The table lists 9 crystals of three elements with their formation energy and minimum optical phonon frequency, calculated with PBE in VASP 6.6.1.

```json
[
  {"crystal": "SiGe3O8", "structure": "C2/m", "formation energy (eV/atom)": -1.85, "min. optical phonon at Γ (cm⁻¹)": 171.06},
  {"crystal": "NbGaCo2", "structure": "P4/mmm", "formation energy (eV/atom)": -0.21, "min. optical phonon at Γ (cm⁻¹)": 142.50},
  {"crystal": "Li6ZnO4", "structure": "P4_2/nmc", "formation energy (eV/atom)": -1.81, "min. optical phonon at Γ (cm⁻¹)": 135.14},
  {"crystal": "Cu2TeSe", "structure": "P-6m2", "formation energy (eV/atom)": -0.01, "min. optical phonon at Γ (cm⁻¹)": 78.34},
  {"crystal": "ZrTiN", "structure": "Pmn2_1", "formation energy (eV/atom)": -1.24, "min. optical phonon at Γ (cm⁻¹)": 58.28},
  {"crystal": "CdAg2Au", "structure": "P3m1", "formation energy (eV/atom)": -0.04, "min. optical phonon at Γ (cm⁻¹)": 42.67},
  {"crystal": "Hf2As2S", "structure": "P-3m1", "formation energy (eV/atom)": -0.76, "min. optical phonon at Γ (cm⁻¹)": 33.60},
  {"crystal": "CsCuI3", "structure": "P6_3/mmc", "formation energy (eV/atom)": -0.76, "min. optical phonon at Γ (cm⁻¹)": -32.39},
  {"crystal": "Mg2HgSe3", "structure": "P-3m1", "formation energy (eV/atom)": -0.79, "min. optical phonon at Γ (cm⁻¹)": -43.15}
]
```

SiGe3O8 has the highest minimum optical phonon frequency in the table, 171.06 cm⁻¹, and Mg2HgSe3 the lowest, -43.15 cm⁻¹. No clear link between formation energy and minimum optical phonon frequency can be seen in these values. Read the negative entries in the frequency table as imaginary frequencies. They mean the structure is not stable in the form shown.